A survey of mean nearest-neighbour distance and density in crystals that contain platinum

Calculations with EAM in LAMMPS 22 Jul 2025 supplied the mean nearest-neighbour distance and density for the 18 crystals that contain platinum listed here. The mean atomic mass in the table is not a result of the calculations. It follows directly from the chemical formula.

```
crystal,structure,mean atomic mass (u),mean nearest-neighbour distance (Å),density (g/cm³)
Al10CuPt4,I4/mmm,74,2.538,7.28
Co6NiPt,Pmm2,76,2.492,11.07
Co3Ni3Pt,R3m,78,2.495,11.26
Cu5Pt,P-3m1,85,2.552,11.65
Co2Ni2Pt,R3m,86,2.501,12.13
NiCu8Ag6Pt,Pm,88,2.608,10.33
Fe2PdPt,I4/mmm,103,2.619,13.21
Cu2AgPt,I4/mmm,108,2.637,13.20
FeCoNi2Pt4,Pmmm,127,2.603,16.51
CuPt,C2,129,2.592,16.76
Pd2Pt,Cmmm,136,2.727,15.40
FePd2Pt3,Pmmm,142,2.639,16.70
ZrPt,CsCl type,143,2.948,12.05
Ag3Pt4,I4/mmm,158,2.752,16.65
CuPt3,Cu3Au type,162,2.700,19.36
Ta3Pt,Pm-3n,184,2.704,16.91
AuPt3,C2/c,196,2.794,20.08
Au8Pt,I4/mmm,197,2.849,19.49
```

- The largest mean nearest-neighbour distance in the table belongs to ZrPt (2.948 Å), the smallest to Co6NiPt (2.492 Å).
- A higher mean atomic mass usually goes along with a larger mean nearest-neighbour distance, although the pattern is not strict.
- The trend fails for CuPt against Fe2PdPt: CuPt leads in mean atomic mass (129 u against 103 u), but its mean nearest-neighbour distance is smaller (2.592 Å against 2.619 Å).